Here we give the volume per atom and density of 7 crystals of space group Pm. The values come from r2SCAN calculations in the unnamed plane-wave code. Note one point about the mean atomic mass. It is taken from the formula, not calculated.

```
crystal     mean atomic mass (u)  volume per atom (Å³)  density (g/cm³)
Ga3InN4                    47.50                 12.36              6.4
Zn3CdO4                    46.57                 12.81              6.0
HfMoO5                     50.63                 13.49              6.2
ZrWO5                      50.72                 13.62              6.2
PdPtGe                    124.71                 15.29             13.5
PdPt3Si3Ge                106.07                 15.34             11.5
Si5Ge5SnC                  52.86                 20.35              4.3
```

Crystals with a higher mean atomic mass mostly have a larger volume per atom as well. There are exceptions. Among the departures from this tendency is PdPtGe. Its mean atomic mass of 124.71 u exceeds the 52.86 u of Si5Ge5SnC, whereas its volume per atom (15.29 Å³) is smaller than the 20.35 Å³ found for Si5Ge5SnC.

Of the crystals here, 3 contain germanium. For them the mean volume per atom is 16.99 Å³, against 13.07 Å³ for the others. Of all crystals here, Si5Ge5SnC has the largest volume per atom. Its value is 20.35 Å³. The smallest volume per atom belongs to Ga3InN4, with 12.36 Å³.